# Calculated density, band gap and lattice parameter a for crystals of space group P-3m1 that contain germanium

Below you will find density, band gap and lattice parameter a of 6 crystals of space group P-3m1 that contain germanium. The numbers come from SCAN calculations run in VASP 6.6.1. Mean atomic mass is listed for reference only. It comes from the formula, not from the calculations.

```
crystal     density (g/cm³)  band gap (eV)  mean atomic mass (u)  a (Å)
GeSn                  5.517          0.000                    96  4.328
GeSn2Te2Se            6.301          0.000                   107  4.311
GePb                  7.337          0.000                   140  4.463
Si5Ge                 2.886          0.497                    36  3.866
Si3Ge                 3.157          0.604                    39  3.863
SiGe                  3.923          0.686                    50  3.915
```

In most cases a larger lattice parameter a goes along with a higher density. The trend breaks for GeSn and GeSn2Te2Se. With 4.328 Å against 4.311 Å, the lattice parameter a of GeSn is larger, while its density of 5.517 g/cm³ is lower than the 6.301 g/cm³ of GeSn2Te2Se. Of all the crystals listed, GePb has the largest lattice parameter a (4.463 Å) and Si3Ge the smallest (3.863 Å). The 3 crystals that contain silicon have a mean lattice parameter a of 3.881 Å, against 4.367 Å for the rest.